The table lists the shear modulus and mean nearest-neighbour distance of 17 crystals that contain tantalum, calculated with PET-MAD-S 1.6 in UPET 0.3.1.

```
crystal     structure  shear modulus (GPa)  mean nearest-neighbour distance (Å)
TaN         NiAs type                  185                               2.2088
ScTaC2           R-3m                  168                               2.2502
Hf4Ta3C7         C2/m                  157                               2.2565
ZrTa4W3C8         R3m                  146                               2.2054
Ta3NbC4        P4/mmm                  135                               2.2285
TaVC2             P-6                  121                               2.0874
Zr4Ta3N7         C2/m                  110                               2.2232
TaC          P6_3/mmc                  108                               2.1291
Ta4Cu3         P6/mmm                  105                               2.5701
TiTaNb2N4         R3m                  103                               2.1519
TaNbGe4          F222                  102                               2.6378
Zr3TaSi3Ge         Pm                   88                               2.5757
HfTa2SiC4        P3m1                   87                               2.0070
ZrTaSiGe           Pm                   81                               2.5788
TiTaW2           Pmmm                   57                               2.7678
TaNbGe2        P4/mmm                   53                               2.6110
TaNb2V3N6        P31m                   43                               1.9163
```

The shear modulus and the mean nearest-neighbour distance vary here without a clear connection.